The table lists the density and mean nearest-neighbour distance of 8 crystals of space group P6_3/mcm, calculated with PET-MAD-S 1.6 in UPET.

| crystal | density (g/cm³) | mean nearest-neighbour distance (Å) |
|---|---|---|
| Y5Si3H | 4.494 | 2.8155 |
| Ti5Si3 | 4.364 | 2.5630 |
| Hf5CuSn3 | 11.950 | 2.7987 |
| Nb5N6 | 7.431 | 2.1511 |
| Hf5Si3 | 11.056 | 2.7087 |
| Y5Si3C | 4.446 | 2.7855 |
| Mg5Hg3 | 7.003 | 2.8314 |
| Zr5Si3 | 5.796 | 2.7519 |

Here the mean nearest-neighbour distance does not follow the density in any obvious way. Mean density: 6.031 g/cm³ for the 5 crystals that contain silicon, 8.795 g/cm³ for the others.